Crystals of space group Pmn2_1, computed Debye temperature and effective electron mass

The table lists Debye temperature and effective electron mass for 13 crystals of space group Pmn2_1. All values were calculated with PBE in VASP 6.6.1.

| crystal | elastic Debye temperature (K) | electron mass (mₑ) |
|---|---|---|
| LiAgCl2 | 157.2 | 0.440 |
| In2SeS | 181.2 | 0.335 |
| GaAlSb2 | 264.8 | 0.030 |
| Al2SbAs | 324.7 | 0.402 |
| LiAgH2 | 333.4 | 0.591 |
| RuTeSe | 356.9 | 0.720 |
| FeTeS | 448.4 | 1.391 |
| OsAsP | 474.2 | 0.806 |
| RuAsP | 534.1 | 0.771 |
| InAlN2 | 543.1 | 0.171 |
| ZrGeO4 | 628.4 | 0.379 |
| GaAlN2 | 728.1 | 0.230 |
| AlHO2 | 1053.3 | 0.380 |

The effective electron mass varies without clear relation to the Debye temperature.